The minimum direct gaps of 11 crystals of four elements follow. They were calculated with the unnamed code, using HSE06. Before these calculations, the structures were relaxed with PBEsol. The mean atomic mass is taken directly from the formula.

<table>
<tr><th>crystal</th><th>mean atomic mass (u)</th><th>minimum direct gap (eV)</th></tr>
<tr><td>Al2GaInS6 (Cm)</td><td>43.09</td><td>2.1</td></tr>
<tr><td>Cd2Si2Sb3P (C2)</td><td>84.66</td><td>1.1</td></tr>
<tr><td>ZnCu2GeTe4 (I-42m)</td><td>96.94</td><td>0.5</td></tr>
<tr><td>ZrHfSi2O8 (C222)</td><td>37.82</td><td>5.3</td></tr>
<tr><td>ScAlAsN (P3m1)</td><td>40.22</td><td>2.4</td></tr>
<tr><td>In4I2BrCl (Cm)</td><td>103.55</td><td>1.4</td></tr>
<tr><td>Ca2ZrTiO6 (P4/mmm)</td><td>31.52</td><td>3.6</td></tr>
<tr><td>CdCu2SnS4 (I-4)</td><td>60.81</td><td>1.0</td></tr>
<tr><td>YSc2AlN4 (I4/mmm)</td><td>32.73</td><td>1.4</td></tr>
<tr><td>K2TaBiO6 (Fm-3m)</td><td>56.41</td><td>2.2</td></tr>
<tr><td>MgHfAl2O6 (R3)</td><td>35.28</td><td>6.9</td></tr>
</table>

- The minimum direct gap and the mean atomic mass tend to move in opposite directions. A larger minimum direct gap usually comes with a lower mean atomic mass.
- Not every pair fits. For ScAlAsN the minimum direct gap is 2.4 eV and the mean atomic mass is 40.22 u. For YSc2AlN4 they are 1.4 eV and 32.73 u. The mean atomic mass of ScAlAsN is higher, although its minimum direct gap is larger.
- Of the crystals listed, 4 contain oxygen. Mean minimum direct gap: 4.5 eV. Mean for the remainder: 1.4 eV.